Listed below are 9 crystals of space group R3 with their band gap, formation energy and mean nearest-neighbour distance, each worked out in Quantum ESPRESSO 7.5 with LDA.

\begin{tabular}{lrrr}
\hline
crystal & band gap (eV) & formation energy (eV/atom) & mean nearest-neighbour distance (Å) \\
\hline
Sc2TiZnO6 & 3.212 & -3.3286 & 1.94 \\
ScGa2InO6 & 2.985 & -2.5252 & 1.95 \\
AlGa2InO6 & 2.867 & -2.4047 & 1.92 \\
ScGaIn2O6 & 2.555 & -2.4530 & 2.02 \\
Li2NbBiO6 & 1.561 & -2.1009 & 2.00 \\
KHgAs3O6 & 1.523 & -1.2730 & 1.87 \\
Sr3Ga3SiGe2H3 & 0.283 & -0.5796 & 2.08 \\
Sr3Ga3Si2GeH3 & 0.240 & -0.5568 & 2.08 \\
Zr3Hf3C2N2 & 0.000 & -1.2457 & 2.24 \\
\hline
\end{tabular}

The mean nearest-neighbour distance ranges from 1.87 Å for KHgAs3O6 up to 2.24 Å for Zr3Hf3C2N2. If you sort the crystals by mean nearest-neighbour distance, the band gap generally falls as you go, if not at every single step. Not all crystals follow this pattern. The mean nearest-neighbour distance is larger for ScGa2InO6 (1.95 Å) than for KHgAs3O6 (1.87 Å), whereas the band gap of ScGa2InO6 (2.985 eV) is larger than that of KHgAs3O6 (1.523 eV).